Shear modulus, mean nearest-neighbour distance, formation energy and bulk modulus for crystals of space group P-3m1

MACE 0.3.16 calculations with MACE-MPA-0 gave the shear modulus, mean nearest-neighbour distance, formation energy and bulk modulus of the 10 crystals of space group P-3m1 tabulated below.

```
crystal     shear modulus (GPa)  mean nearest-neighbour distance (Å)  formation energy (eV/atom)  bulk modulus (GPa)
Ba3HfTi2O9                98.87                                2.185                       -3.32                 163
La2YScO6                  21.34                                2.314                       -3.30                 108
Ba3Nb2PbO9                44.79                                2.205                       -2.71                  94
AlGaIn2O4                 64.67                                2.080                       -1.86                 131
ZrHf3Nb2N6               116.72                                2.239                       -1.55                 276
HfCrN2                    83.95                                2.183                       -0.86                 146
CrMoP2                   131.21                                2.368                       -0.57                 199
Ni4Te3Se                  26.25                                2.624                       -0.21                  99
Ni3AuSn2                  31.38                                2.625                       -0.13                 137
Mn3Cu3Sn2                 37.20                                2.636                        0.07                  39
```

Crystals with a higher bulk modulus mostly have a higher shear modulus. The tendency fails for La2YScO6 compared with Mn3Cu3Sn2: bulk modulus 108 GPa against 39 GPa, yet shear modulus 21.34 GPa against 37.20 GPa, so its shear modulus is lower despite its higher bulk modulus. The same reversal holds for Ni3AuSn2 relative to Ba3Nb2PbO9: a higher bulk modulus (137 GPa against 94 GPa) together with a lower shear modulus (31.38 GPa against 44.79 GPa). The 3 crystals that contain hafnium have a mean bulk modulus of 195 GPa, the others one of 115 GPa. The bulk modulus ranges from 39 GPa for Mn3Cu3Sn2 to 276 GPa for ZrHf3Nb2N6.